# Values of band gap and volume per atom across crystals that contain oxygen

The table lists the band gap and volume per atom of 9 crystals that contain oxygen, calculated with PBEsol in GPAW.

```
crystal,band gap (eV),volume per atom (Å³)
KTlO2 (Fd-3m),0.0,27.548
Ba4ZnCu2HgO8 (I4/mmm),0.0,17.622
IrMoO5 (Amm2),0.0,12.793
MnGeO3 (R3c),0.0,10.000
TiWO4 (P2_1/c),0.0,10.806
TiSn3O8 (Pmmm),0.9,10.456
MgPbSb4O12 (P-31m),2.3,13.085
PbTe2O5 (P2_1/c),2.6,17.525
ZrHf4O10 (C2/m),3.6,10.721
```

Among these crystals, the volume per atom of KTlO2 is largest, at 27.548 Å³. That of MnGeO3 is smallest, at 10.000 Å³. The data give no clear link between the volume per atom and the band gap.